Point defects in crystals that contain molybdenum compared by change in volume per atom, density of states near the Fermi level and distance to the site's neighbours

For 6 point defects in crystals that contain molybdenum, we calculated change in volume per atom, density of states near the Fermi level and distance to the site's neighbours with PBE, using Quantum ESPRESSO 7.5. The results are given in the following table.

```
crystal   crystal structure                                          defect  change in volume (%)  DOS within 0.4 eV of the Fermi level (states/eV per atom)  mean distance to neighbours (Å)
TaMo                   Cmmm                                        6.25% Mn                  -0.8                                                      0.724                           2.7601
Mo                      bcc                                        3.12% Re                  -0.2                                                      0.683                           2.7310
NbMoCN                  R3m                                           25% O                   1.5                                                      0.395                           2.3676
Cr2WMoN4               P3m1                      Ti-doped, cell of 32 atoms                  -0.3                                                      0.579                           2.1878
ZrMo2           cubic Laves                      Hf-doped, cell of 24 atoms                  -0.2                                                      0.629                           3.1840
MoN                    Amm2  25% W, −3% biaxial strain in the (10-10) plane                   0.3                                                      0.539                           2.1370
```

- There is a general tendency for the density of states near the Fermi level to be lower in crystals whose change in volume per atom is larger.
- Not every pair follows the rule. For Mo with 3.12% Re the change in volume per atom is -0.2 % and for Ti-doped Cr2WMoN4 it is -0.3 %, yet the density of states near the Fermi level of Mo with 3.12% Re (0.683 states/eV per atom) is higher than that of Ti-doped Cr2WMoN4 (0.579 states/eV per atom).
- The mean density of states near the Fermi level is 0.679 states/eV per atom for the crystals outside the group of 3 that contain nitrogen, and 0.504 states/eV per atom within that group.
- The density of states near the Fermi level ranges from 0.395 states/eV per atom for NbMoCN with 25% O to 0.724 states/eV per atom for TaMo with 6.25% Mn.